Mean nearest-neighbour distance and band gap of crystals of 5 elements

Logged here are 14 crystals of 5 elements with their mean nearest-neighbour distance and band gap, computed at the PBEsol level using VASP 6.6.1.

| crystal | mean nearest-neighbour distance (Å) | band gap (eV) |
|---|---|---|
| K2S2ClO4F (Pm) | 1.8945 | 1.791 |
| Be2SiSnSb3As (P1) | 2.3874 | 0.000 |
| CoPd4PtSi2Ge (Pm) | 2.4298 | 0.000 |
| SrTiSnPbO6 (P4mm) | 2.0970 | 1.733 |
| NaLi3VInO6 (P1) | 1.8566 | 2.725 |
| SrCaHfIrO6 (I-4) | 2.1012 | 0.000 |
| AlIn2Si3C3N3 (P31m) | 1.8814 | 2.268 |
| ScAlGa2In2N6 (Cm) | 1.9733 | 1.310 |
| Hf2Ti4SiGeO16 (I222) | 1.8871 | 2.297 |
| La2Y2ScAl3O12 (P-4) | 1.9901 | 3.485 |
| Cd10Hg2Te10SeS (P1) | 2.7314 | 0.257 |
| TiSn3TeSe3S4 (R3m) | 2.5571 | 0.000 |
| K2HgSnTe2S2 (Fmm2) | 2.6839 | 0.000 |
| Ga2CuAgTe2S2 (C2) | 2.4061 | 0.305 |

Mean nearest-neighbour distance runs from 1.8566 Å for NaLi3VInO6 up to 2.7314 Å for Cd10Hg2Te10SeS. Where the band gap is larger, the mean nearest-neighbour distance is mostly smaller, though not in every case. Compare La2Y2ScAl3O12 and AlIn2Si3C3N3. Although La2Y2ScAl3O12 has the larger band gap (3.485 eV, with 2.268 eV for AlIn2Si3C3N3), its mean nearest-neighbour distance is larger, at 1.9901 Å against 1.8814 Å.